This table gives the density and maximum zone-centre phonon frequency without LO shift of 14 crystals that contain phosphorus. Every value was computed with MACE-MPA-0 using MACE 0.3.16.

```
crystal             density (g/cm³)  max. phonon at Γ, no LO shift (cm⁻¹)
GaIn2Sb2P (I-4m2)             5.186                                   283
MoP (I4_1md)                  7.626                                   309
Mg3Ni3P4 (P-43m)              3.734                                   334
AlGa2PN2 (P3m1)               4.488                                   582
LaRu4P12 (Im-3)               5.697                                   410
Al4PN3 (Cm)                   2.914                                   639
MgZn2P2 (P-3m1)               4.026                                   279
AlTlAsP (P3m1)                5.482                                   351
Al2In3P5 (R3m)                3.806                                   430
TlAuP2 (R3m)                  7.809                                   224
TmP (rock salt)               7.637                                   234
Sr2LaTaP4 (C2/m)              5.210                                   282
GaIn5As3P3 (Cm)               4.906                                   314
Ca2Si2AsP2Cl3 (Cm)            2.497                                   435
```

Values of density range from 2.497 g/cm³ for Ca2Si2AsP2Cl3 up to 7.809 g/cm³ for TlAuP2. Across the table, maximum zone-centre phonon frequency without LO shift mostly falls as density increases, so a higher density tends to mean a lower maximum zone-centre phonon frequency without LO shift. For LaRu4P12 (density 5.697 g/cm³, maximum zone-centre phonon frequency without LO shift 410 cm⁻¹) and MgZn2P2 (density 4.026 g/cm³, maximum zone-centre phonon frequency without LO shift 279 cm⁻¹), the tendency fails: the higher density belongs to LaRu4P12, yet its maximum zone-centre phonon frequency without LO shift is higher. Also against the trend: AlGa2PN2 has a higher density than Mg3Ni3P4 (4.488 g/cm³ vs. 3.734 g/cm³) but a higher maximum zone-centre phonon frequency without LO shift (582 cm⁻¹ vs. 334 cm⁻¹).